Calculated work function and density of states near the Fermi level of films with (100) faces that contain silicon

Listed below are work function and density of states near the Fermi level for 15 films with (100) faces that contain silicon. None of the values is measured, since all come from r2SCAN+rVV10 calculations in VASP 6.6.1. The atomic positions and cell shapes had been optimised with PBEsol in advance.

| crystal | crystal structure | film | work function (eV) | DOS within 0.2 eV of the Fermi level (states/eV per atom) |
|---|---|---|---|---|
| CoNiSi4(100) | C2/m | 12.3 Å | 5.077 | 0.2 |
| ZrTiSi2(100) | – | 7 Å, Zr at the surface | 3.589 | 0.5 |
| TiSi(100) | Cmmm | 5.4 Å | 4.010 | 0.8 |
| LuOs2Si2(100) | I4/mmm | 4.1 Å | 4.708 | 0.9 |
| Ba3Al2Si2(100) | Immm | 4.3 Å | 2.478 | 1.0 |
| TiNiSi2(100) | Pmn2_1 | 9.5 Å | 4.402 | 0.4 |
| CoNi2PtSi4(100) | P2_1/m | 7.7 Å | 5.227 | 0.4 |
| LaYNi4Si4(100) | – | 8 Å, Y at the surface | 4.371 | 0.6 |
| HfTiSi2(100) | – | 7 Å, Ti at the surface | 3.829 | 0.5 |
| LaFeSi(100) | – | 8 Å, La at the surface | 3.266 | 1.1 |
| Hf2TiNbSi4(100) | – | 7 Å, Nb at the surface | 4.015 | 0.6 |
| NiSi(100) | Pnma | 10.2 Å | 4.974 | 0.4 |
| Pd2SiGe(100) | P2_1 | 4.9 Å | 4.578 | 0.3 |
| PdIrSi2(100) | Pmn2_1 | 8.7 Å | 4.902 | 0.4 |
| LaCu2Si2(100) | I4/mmm | 6.2 Å | 4.023 | 0.5 |

In most cases, a higher density of states near the Fermi level goes with a smaller work function. The trend does not hold for LuOs2Si2(100) relative to ZrTiSi2(100). The density of states near the Fermi level is higher for LuOs2Si2(100) (0.9 states/eV per atom) than for ZrTiSi2(100) (0.5 states/eV per atom). The work function of LuOs2Si2(100) (4.708 eV) is nonetheless larger than that of ZrTiSi2(100) (3.589 eV). The 5 crystals that contain nickel have a mean density of states near the Fermi level of 0.4 states/eV per atom. The remaining crystals average 0.7 states/eV per atom.